Computed density and volume per atom of selected crystals of three elements

The table lists the density and volume per atom of 11 crystals of three elements, calculated with PET-MAD-S 1.6 in UPET 0.3.1. Mean atomic mass is determined by the formula and was not computed.

```
crystal               mean atomic mass (u)  density (g/cm³)  volume per atom (Å³)
HfMoSi (Pnma)                        100.8           10.170                16.465
In3Sb2P (I4/mmm)                     103.2            6.660                25.720
Ge2TeSe (P4/mmm)                      88.0            5.929                24.635
BaSrBi (Imm2)                        144.6            5.721                41.986
Cs2PtC2 (P-3m1)                       97.0            5.559                28.971
Zn5TeSe4 (I-4m2)                      77.0            5.369                23.829
LiZnN (half-Heusler)                  28.8            4.960                 9.634
Be4Te3Se (P-43m)                      62.2            4.870                21.219
RbNbO3 (P4mm)                         45.3            4.610                16.309
TiSiO4 (Cmmm)                         23.3            4.269                 9.072
Si6GeC (P-42m)                        31.6            3.011                17.453
```

Crystals with a higher mean atomic mass tend to have a larger volume per atom. Compared with Zn5TeSe4, HfMoSi has a higher mean atomic mass (100.8 u against 77.0 u), while its volume per atom is smaller (16.465 Å³ against 23.829 Å³). The volume per atom averages 14.330 Å³ over the 3 entries that contain silicon and 24.038 Å³ over all other entries.